Comparison of mean nearest-neighbour distance and surface energy across films with (100) faces

Below are the mean nearest-neighbour distance and surface energy of 13 films with (100) faces. Every value was computed with PET-OMat-S using UPET 0.3.1.

| crystal | crystal structure | film | mean nearest-neighbour distance (Å) | surface energy (J/m²) |
|---|---|---|---|---|
| Ta2Nb4C3(100) | C2/m | 8.1 Å | 2.1517 | 3.12 |
| Hf2TaSi2(100) | P4/mbm | 16.9 Å | 2.5773 | 2.51 |
| CoNiCu(100) | C2/m | 6.1 Å | 2.4854 | 2.23 |
| TiTaSi2(100) | Immm | 7.1 Å | 2.5747 | 1.82 |
| Ru2SiGe(100) | P2_1 | 4.8 Å | 2.4554 | 1.72 |
| TiNb2Al9(100) | C2/m | 20.4 Å | 2.6974 | 1.56 |
| Co2NiSi6(100) | I4/mmm | 7.5 Å | 2.3098 | 1.54 |
| Ni3Sn(100) | Pmmn | 8.4 Å | 2.5600 | 1.39 |
| Al4CuPt(100) | I422 | 9.2 Å | 2.5236 | 1.23 |
| Sr2ZnAsP(100) | Cmc2_1 | 6.3 Å | 2.6652 | 0.80 |
| MgFeF4(100) | Cmmm | 6.7 Å | 2.0123 | 0.54 |
| AlInBAs3(100) | Imm2 | 7.6 Å | 2.3205 | 0.49 |
| CuAgAs2S2(100) | Pmn2_1 | 7.6 Å | 2.2970 | 0.33 |

There is no clear trend linking the surface energy to the mean nearest-neighbour distance in this set. The mean nearest-neighbour distance is largest for TiNb2Al9(100) and smallest for MgFeF4(100), at 2.6974 Å and 2.0123 Å respectively.